## Crystals that contain sulfur: effective hole mass, minimum direct gap and volume per atom

Here you find 6 crystals that contain sulfur with their effective hole mass, minimum direct gap and volume per atom, all calculated with revPBE using SIESTA 5.4.2.

| crystal | hole mass (mₑ) | minimum direct gap (eV) | volume per atom (Å³) |
|---|---|---|---|
| ZrP2S6 (Fdd2) | 1.80 | 2.1 | 29.1 |
| Ga4TeSe2S (Cm) | 0.40 | 0.8 | 26.8 |
| Hf2SN2 (P6_3/mmc) | 0.43 | 2.0 | 14.6 |
| BeCd2HgS4 (Pm) | 0.36 | 1.2 | 23.5 |
| ZnPbS2 (P3m1) | 0.67 | 1.8 | 28.5 |
| Cd4Pb2TeS5 (P3m1) | 1.27 | 1.2 | 31.0 |

The largest volume per atom in the table belongs to Cd4Pb2TeS5 (31.0 Å³), the smallest to Hf2SN2 (14.6 Å³). As a rule, where the volume per atom is larger, the effective hole mass is larger too. Among the exceptions I count Ga4TeSe2S and Hf2SN2. Here the crystal with the larger volume per atom, Ga4TeSe2S (26.8 Å³ against 14.6 Å³), has the smaller effective hole mass (0.40 mₑ against 0.43 mₑ).

I expect the volumes from revPBE to be slightly larger than measured, and the densities therefore slightly too low.